## Point defects in crystals that contain cadmium: calculated defect formation energy, density of states near the Fermi level and maximum shift of a host atom

This table collects calculated defect formation energy, density of states near the Fermi level and maximum shift of a host atom for 7 point defects in crystals that contain cadmium, obtained with r2SCAN in VASP.

| crystal | crystal structure | defect | defect formation energy (eV) | DOS within 0.4 eV of the Fermi level (states/eV per atom) | max. shift of a host atom (Å) |
|---|---|---|---|---|---|
| CdO | rock salt | Li interstitial, cell of 33 atoms | −0.13 | 0.035 | 0.3 |
| Cd3Os4Si3 | C2/m | Cd-on-Os antisite (next to 5 Cd, 4 Os and 4 Si), cell of 30 atoms | −0.06 | 0.465 | 0.2 |
| CdSnAs2 | R-3m | Cd interstitial, cell of 29 atoms | 0.78 | 0.404 | 0.5 |
| Cd | hcp | H interstitial, cell of 37 atoms | 1.02 | 0.251 | 0.2 |
| CdPd5As | P4/mmm | Pd-on-Cd antisite, cell of 28 atoms | 1.36 | 0.447 | 0.0 |
| CaLaCd2 | Heusler | La-on-Cd antisite, cell of 32 atoms | 1.90 | 0.754 | 0.2 |
| ScCd3 | P6_3/mmc | Cd interstitial, cell of 25 atoms | 2.29 | 0.482 | 2.1 |

The defect formation energy ranges from −0.13 eV for the Li interstitial in CdO to 2.29 eV for the Cd interstitial in ScCd3. Most crystals with a higher defect formation energy also show a higher density of states near the Fermi level. The H interstitial in Cd and the Cd-on-Os antisite in Cd3Os4Si3 are one exception to this tendency: the H interstitial in Cd has the higher defect formation energy (1.02 eV against −0.06 eV), yet its density of states near the Fermi level is lower (0.251 states/eV per atom against 0.465 states/eV per atom). Only neutral defects are included. Atoms added or removed are exchanged with the pure elements.